For 14 crystals of two elements, we calculated the volume per atom and density with PBE, using VASP 6.6.1, and collect the results here. Mean atomic masses come from the chemical formulas, not from the calculations. Volumes calculated with PBE tend to be slightly larger than measured ones, which makes the densities slightly too low.

| crystal | structure | volume per atom (Å³) | mean atomic mass (u) | density (g/cm³) |
|---|---|---|---|---|
| Er4Cl | P4/mmm | 36.8 | 140.9 | 6.36 |
| AuPd3 | Cu3Au type | 16.0 | 129.1 | 13.37 |
| Sn3Te | I4/mmm | 29.0 | 120.9 | 6.92 |
| Y2As | antifluorite | 26.4 | 84.2 | 5.29 |
| Cu3Mo | P-6m2 | 13.2 | 71.6 | 9.03 |
| BeTe | P4_12_12 | 22.8 | 68.3 | 4.98 |
| Zr3S2 | I4/mmm | 19.5 | 67.6 | 5.76 |
| AlNi5 | P-3m1 | 11.4 | 53.4 | 7.77 |
| Ga2P3 | R-3c | 20.8 | 46.5 | 3.72 |
| Na7Bi | Fm-3m | 32.8 | 46.2 | 2.34 |
| Be3Te | P6/mmm | 20.8 | 38.7 | 3.08 |
| Si2N | antifluorite | 13.3 | 23.4 | 2.93 |
| AlO | P6_3/mmc | 10.6 | 21.5 | 3.38 |
| Mg3O2 | R-3c | 12.4 | 21.0 | 2.80 |

The highest density in the table belongs to AuPd3 (13.37 g/cm³), the lowest to Na7Bi (2.34 g/cm³). Looking across the table, mean atomic mass and density mostly move together, a higher mean atomic mass usually meaning a higher density.

Compare Y2As and AlNi5: Y2As has the higher mean atomic mass, 84.2 u against 53.4 u, yet its density of 5.29 g/cm³ is lower than the 7.77 g/cm³ found for AlNi5. The volume per atom of Y2As, 26.4 Å³, exceeds that of AlNi5, 11.4 Å³. This is why Y2As is the less dense crystal, even with heavier atoms.